# Calculated band gap and net spin moment per atom of crystals of three elements

The band gap and net spin moment per atom in this table belong to 6 crystals of three elements and result from calculations with HSE06 in VASP. You start from structures that were already relaxed with r2SCAN. The column with the mean atomic mass follows from the formula and does not depend on the calculations.

| crystal | mean atomic mass (u) | band gap (eV) | net moment per atom (μB) |
|---|---|---|---|
| Sr2CrO4 (I4/mmm) | 41.60 | 0.0 | 0.286 |
| LaMnO3 (cubic perovskite) | 48.37 | 0.0 | 0.800 |
| NbAlCo2 (Heusler) | 59.44 | 0.0 | 0.510 |
| CaMnO3 (Pnma) | 28.60 | 1.7 | 0.600 |
| CrSbO4 (Cmcm) | 39.63 | 2.7 | 0.500 |
| FePO4 (P6_422) | 25.14 | 3.8 | 0.833 |

You can see a tendency for the band gap to be smaller where the mean atomic mass is higher. CrSbO4 and CaMnO3 go against the tendency. The mean atomic mass of CrSbO4 is higher (39.63 u, compared with 28.60 u), and still its band gap is larger: 2.7 eV compared with 1.7 eV.